**Single layers that contain sulfur: mean nearest-neighbour distance and band gap**

Each row gives mean nearest-neighbour distance and band gap for one of 9 single layers that contain sulfur. The values come from WC calculations in SIESTA.

```
crystal,mean nearest-neighbour distance (Å),band gap (eV)
Zr2TeSe2S,2.649,0.000
Zr2SnS6,2.572,0.538
Nb2TeS3,2.516,0.000
NbS2,2.475,0.000
TaS2,2.468,0.000
W2TeS3,2.462,1.570
Ga8TeSe3S4,2.404,2.106
VS2,2.353,0.000
Fe8TeSe3S4,2.200,0.000
```

Zr2TeSe2S and Fe8TeSe3S4 mark the two ends of the mean nearest-neighbour distance range. The value is 2.649 Å for Zr2TeSe2S and 2.200 Å for Fe8TeSe3S4. The mean nearest-neighbour distance does not follow the band gap in any clear way in these data.